Mean nearest-neighbour distance and density in crystals of two elements from calculations

I calculated the mean nearest-neighbour distance and density of 7 crystals of two elements with PBEsol. The program used was VASP 6.6.1. The results are collected in the table. Unlike the other values, the mean atomic mass is not a result of the calculations. It is taken from the formula.

\begin{tabular}{lrrr}
\hline
crystal & mean nearest-neighbour distance (Å) & mean atomic mass (u) & density (g/cm³) \\
\hline
SiGe3 (P-3m1) & 2.41 & 61.49 & 4.65 \\
CaCd2 (P6/mmm) & 3.01 & 88.30 & 5.91 \\
LiIn2 (CdI2 type) & 2.95 & 78.86 & 5.95 \\
PdSe2 (CdI2 type) & 2.52 & 88.12 & 7.62 \\
YCo3 (R-3m) & 2.50 & 66.43 & 8.01 \\
AgPd (P4/mmm) & 2.78 & 107.15 & 11.48 \\
TaH2 (fluorite) & 1.95 & 60.99 & 13.37 \\
\hline
\end{tabular}

The mean atomic mass and the mean nearest-neighbour distance seem to rise together. There may be exceptions to this. Comparing PdSe2 and LiIn2 shows an exception. The mean atomic mass is higher for PdSe2 (88.12 u) than for LiIn2 (78.86 u). The mean nearest-neighbour distance, however, is smaller for PdSe2 (2.52 Å) than for LiIn2 (2.95 Å). The largest mean nearest-neighbour distance in the table belongs to CaCd2 (3.01 Å). The smallest mean nearest-neighbour distance belongs to TaH2 (1.95 Å).